Using SevenNet 0.13.0 with SevenNet-0, we calculated the maximum zone-centre phonon frequency without LO shift, density and longitudinal speed of sound of 9 crystals of four elements. The table summarizes the values. No calculation was needed for the mean atomic mass, since it follows from the formula.

| crystal | structure | mean atomic mass (u) | max. phonon at Γ, no LO shift (cm⁻¹) | density (g/cm³) | longitudinal speed of sound (km/s) |
|---|---|---|---|---|---|
| LaLuSi2O7 | C2 | 43.8 | 957.94 | 5.33 | 6.0 |
| Sr4GeSnO8 | C2/m | 47.8 | 701.79 | 5.53 | 5.7 |
| TaVIr2O8 | Cmm2 | 62.0 | 679.61 | 9.16 | 5.7 |
| Hf2NbWC4 | C2/m | 85.2 | 646.98 | 12.12 | 6.0 |
| ScZnGaO4 | Imma | 34.9 | 629.25 | 5.01 | 6.8 |
| YSc2In2N5 | Cm | 47.8 | 548.77 | 6.21 | 6.6 |
| TaMnMoP3 | R3 | 70.8 | 336.44 | 8.51 | 5.3 |
| Zn2SnPbAs4 | Ama2 | 94.5 | 216.64 | 5.75 | 3.4 |
| NiPd2PtGe4 | Pm | 94.6 | 215.65 | 9.91 | 3.9 |

The maximum zone-centre phonon frequency without LO shift ranges from 215.65 cm⁻¹ for NiPd2PtGe4 to 957.94 cm⁻¹ for LaLuSi2O7. The maximum zone-centre phonon frequency without LO shift and the mean atomic mass mostly move in opposite directions. A crystal with a higher maximum zone-centre phonon frequency without LO shift usually has a lower mean atomic mass.

Compare Sr4GeSnO8 and ScZnGaO4: the maximum zone-centre phonon frequency without LO shift is higher for Sr4GeSnO8 (701.79 cm⁻¹ as opposed to 629.25 cm⁻¹), yet the mean atomic mass of Sr4GeSnO8 is higher, at 47.8 u against 34.9 u. The mean maximum zone-centre phonon frequency without LO shift is 742.15 cm⁻¹ for the 4 crystals that contain oxygen, and 392.90 cm⁻¹ for all the others.